Listed in the table are the Poisson's ratio, shear modulus, mean nearest-neighbour distance and Debye temperature of 15 crystals of space group Pm that contain germanium, computed with PET-MAD-S 1.6 using the UPET code.

\begin{tabular}{lrrrr}
\hline
crystal & Poisson's ratio & shear modulus (GPa) & mean nearest-neighbour distance (Å) & elastic Debye temperature (K) \\
\hline
Pd3PtGe4 & 0.3190 & 50.68 & 2.49 & 292.26 \\
HfNb3Si2Ge2 & 0.2852 & 80.23 & 2.55 & 404.79 \\
Pd4SiGe3 & 0.3193 & 51.55 & 2.48 & 321.35 \\
Si4GeSnN8 & 0.3365 & 77.17 & 1.76 & 629.81 \\
Zr2Ta2Si3Ge & 0.2825 & 72.33 & 2.61 & 376.15 \\
ZrIr3Si3Ge & 0.2996 & 72.97 & 2.44 & 343.70 \\
HfSiGe3SnN8 & 0.3464 & 47.56 & 1.85 & 403.03 \\
Ge4Te3Se & 0.2050 & 22.47 & 2.72 & 216.05 \\
SiGe18Pb & 0.2567 & 34.05 & 2.46 & 289.01 \\
TiSi4GeN8 & 0.3191 & 85.13 & 1.75 & 719.96 \\
Si5Ge5SnC & 0.2552 & 47.87 & 2.26 & 401.14 \\
Hf2Ge3SnN8 & 0.3401 & 37.67 & 1.90 & 327.71 \\
TiSi2Ge3N8 & 0.3278 & 75.24 & 1.78 & 609.64 \\
Zr4GeAs7 & 0.2453 & 63.07 & 2.73 & 372.29 \\
TiW2MoGe8 & 0.2227 & 100.82 & 2.60 & 426.31 \\
\hline
\end{tabular}

Crystals with a higher Poisson's ratio tend to have a smaller mean nearest-neighbour distance, although the trend is not strict. Look at Pd3PtGe4 and Si5Ge5SnC to see that the rule is not strict: Pd3PtGe4 has a higher Poisson's ratio (0.3190 against 0.2552), but a larger mean nearest-neighbour distance (2.49 Å against 2.26 Å). Pd4SiGe3 and TiSi4GeN8 have nearly the same Poisson's ratio, 0.3193 and 0.3191, but clearly different values of mean nearest-neighbour distance: 2.48 Å and 1.75 Å. Of all the crystals in the table, HfSiGe3SnN8 has the highest Poisson's ratio, at 0.3464, and Ge4Te3Se the lowest Poisson's ratio, at 0.2050. It helps to split the table in two. Of the crystals, 5 contain nitrogen, and their mean Poisson's ratio is 0.3340, whereas the other crystals have a mean of 0.2691. A word of caution: calculations like these say nothing about whether every crystal here can be made, and some of them are known only on paper.